# Calculated density of states near the Fermi level, minimum optical phonon frequency and shear modulus of crystals that contain lanthanum

This brief covers 14 crystals that contain lanthanum. Their density of states near the Fermi level, minimum optical phonon frequency and shear modulus, as listed in the table, were calculated with PBEsol in the unnamed plane-wave code.

| crystal | DOS within 0.2 eV of the Fermi level (states/eV per atom) | min. optical phonon at Γ (cm⁻¹) | shear modulus (GPa) |
|---|---|---|---|
| LaPt2 (cubic Laves) | 0.368 | 59 | 72.3 |
| LaCrPO (P4/nmm) | 0.374 | 73 | 49.0 |
| LaWO4 (Cmmm) | 0.385 | -68 | 49.7 |
| La2Al3Pb (Pmm2) | 0.434 | 20 | 45.2 |
| LiLaIn6 (P4/mmm) | 0.496 | 54 | 22.6 |
| La2CoCuO6 (R-3) | 0.593 | 82 | 54.4 |
| LaAl2 (cubic Laves) | 0.629 | 105 | 48.3 |
| LaAlGa (P-6m2) | 0.646 | 79 | 51.4 |
| LaMnAs (P4/nmm) | 0.708 | 89 | 26.7 |
| LaGaAu (P6_3/mmc) | 0.724 | 57 | 37.2 |
| La2CuAu (P4/mmm) | 0.968 | 64 | 19.6 |
| La3ScN (Pm-3m) | 1.071 | 74 | 34.5 |
| LaScSn (I4/mmm) | 1.498 | 62 | 21.4 |
| LaLu (WC type) | 1.807 | 50 | 17.5 |

In terms of density of states near the Fermi level, LaLu (1.807 states/eV per atom) and LaPt2 (0.368 states/eV per atom) mark the two ends of the range. The table shows shear modulus and density of states near the Fermi level moving in opposite directions: where the shear modulus is higher, the density of states near the Fermi level is mostly lower. The tendency does not hold for LaAlGa and La2Al3Pb. Although LaAlGa has a higher shear modulus (51.4 GPa, against 45.2 GPa for La2Al3Pb), its density of states near the Fermi level of 0.646 states/eV per atom is higher than the 0.434 states/eV per atom of La2Al3Pb. The comparison of La2CoCuO6 with LaCrPO yields a further exception. Of the two, La2CoCuO6 has the higher shear modulus, 54.4 GPa as opposed to 49.0 GPa. Its density of states near the Fermi level, however, is higher: 0.593 states/eV per atom for La2CoCuO6 against 0.374 states/eV per atom for LaCrPO. Averaged over the 3 crystals that contain oxygen, the density of states near the Fermi level is 0.451 states/eV per atom. For the remaining crystals the mean is 0.850 states/eV per atom. Where the table lists a phonon frequency below zero, the value should be read as imaginary. Such a frequency means the structure is unstable in this form.